Crystals that contain ruthenium: minimum optical phonon frequency, density and maximum zone-centre phonon frequency without LO shift

The following values of the minimum optical phonon frequency, density and maximum zone-centre phonon frequency without LO shift refer to 9 crystals that contain ruthenium and were obtained from PW91 calculations performed with VASP 6.6.1.

```
crystal            min. optical phonon at Γ (cm⁻¹)  density (g/cm³)  max. phonon at Γ, no LO shift (cm⁻¹)
RuAs2 (Pnnm)                                125.13            8.045                                   291
Ti2CuRu (P4/mmm)                            135.52            7.402                                   306
Al2CuRu (P4/mmm)                            131.48            6.714                                   395
AlCu2Ru (Heusler)                           176.72            8.099                                   258
TaRu (P4/mmm)                               125.96           14.580                                   144
RuMo (P4/mmm)                               148.33           11.040                                   199
NbRu (P4/mmm)                               108.85            9.977                                   147
Nb2CuRu (P4/mmm)                            112.22            9.180                                   206
RuW (P4/mmm)                                133.40           15.806                                   199
```

With 15.806 g/cm³, RuW shows the highest density of the set, while Al2CuRu, with 6.714 g/cm³, shows the lowest. For most pairs of crystals in the table, the one with the higher density has the lower maximum zone-centre phonon frequency without LO shift. RuW and NbRu illustrate that the relation is not strict: RuW has the higher density of the two (15.806 g/cm³ against 9.977 g/cm³), yet the higher maximum zone-centre phonon frequency without LO shift (199 cm⁻¹ against 147 cm⁻¹).